**Mean nearest-neighbour distance and surface energy of films that contain nickel**

The table below gives the mean nearest-neighbour distance and surface energy of 11 films that contain nickel. All values were obtained from PET-OMat-S calculations carried out in UPET.

\begin{tabular}{lrrrr}
\hline
crystal & crystal structure & film & mean nearest-neighbour distance (Å) & surface energy (J/m²) \\
\hline
NiRu3(110) & Pmmm & 8.6 Å & 2.5555 & 2.25 \\
Co3NiCu(010) & Imm2 & 7.1 Å & 2.4150 & 2.32 \\
Al2CoNi(001) & P2\_1 & 13.7 Å & 2.3902 & 2.46 \\
AlNi(110) & CsCl type & 22.5 Å & 2.4815 & 1.57 \\
Ni2Pt(001) & P2/m & 6.3 Å & 2.5293 & 1.55 \\
CoNiCuMo(100) & I-4m2 & 3.6 Å & 2.3873 & 2.07 \\
Ni2SiGe(001) & P2\_1/m & 17.3 Å & 2.3154 & 1.25 \\
Fe2Ni(001) & I4/mmm & 16.6 Å & 2.4761 & 2.54 \\
NiRuGe4(11-20) & R-3m & 6.1 Å & 2.4615 & 0.89 \\
CoNiPt2(110) & Pmmm & 6.4 Å & 2.6009 & 1.73 \\
NiSi(001) & Pnma & 11.0 Å & 2.2833 & 1.81 \\
\hline
\end{tabular}

The data show no consistent trend linking the surface energy to the mean nearest-neighbour distance. CoNiPt2(110) shows the largest mean nearest-neighbour distance (2.6009 Å) and NiSi(001) the smallest (2.2833 Å). The mean nearest-neighbour distance of AlNi(110) (2.4815 Å) is close to that of Fe2Ni(001) (2.4761 Å), whereas their surface energies differ appreciably (1.57 J/m² and 2.54 J/m²).